The table lists the maximum atomic spin moment and density of states near the Fermi level of 11 crystals that contain oxygen, calculated with PBEsol in VASP. The structures used here are those relaxed with PBE.

```
crystal,structure,max. spin moment of an atom (μB),DOS within 0.2 eV of the Fermi level (states/eV per atom)
Li2FeIrO4,R-3m,3.90,0.67
VO2,rutile,1.03,0.52
VFeO3,R32,3.49,0.97
VO2,P4_2/mnm,1.03,0.52
La2TiFeO6,Fm-3m,3.61,0.27
VBiO3,R3m,1.76,0.61
LaV2AgO6,P4/mmm,0.77,0.33
SrCaVO4,I4mm,0.76,0.32
TiFe2BiO6,R3,3.61,0.78
Sc2RuBiO6,R3,0.81,0.48
CuSnO3,R-3,0.56,0.87
```

For these crystals, the maximum atomic spin moment gives no clear indication of the density of states near the Fermi level. The density of states near the Fermi level ranges from 0.27 states/eV per atom for La2TiFeO6 to 0.97 states/eV per atom for VFeO3.